## Progress table: lattice parameter a and density of crystals of space group Fm-3m that contain oxygen

The table below lists the lattice parameter a and density I have calculated so far for 10 crystals of space group Fm-3m that contain oxygen, using PET-OMAD-S in UPET. Unlike the other columns, the mean atomic mass needs no calculation beyond the formula.

```
crystal    a (Å)  density (g/cm³)  mean atomic mass (u)
Ba2TaBiO6   8.57             8.02                    76
Ba2LaTaO6   8.71             6.93                    69
Ba2ZrSnO6   8.30             6.74                    58
Ba2ZrGeO6   8.06             6.78                    53
Sr2CuWO6    7.89             7.02                    52
YTaGe2O6    8.24             6.07                    51
WTeO6       7.68             5.98                    51
TiTaGe2O6   7.82             6.53                    47
HfTiGe2O6   7.89             6.32                    47
Mg2HfTiO6   7.84             5.12                    37
```

Of the crystals in the table, Ba2LaTaO6 has the largest lattice parameter a (8.71 Å) and WTeO6 the smallest lattice parameter a (7.68 Å). I see a general tendency for a larger lattice parameter a to go with a higher mean atomic mass. I note an exception in HfTiGe2O6 compared with WTeO6: its lattice parameter a is larger (7.89 Å versus 7.68 Å), while its mean atomic mass is lower (47 u versus 51 u). For the 4 entries that contain barium, I get a mean lattice parameter a of 8.41 Å. The other crystals give a mean of 7.89 Å.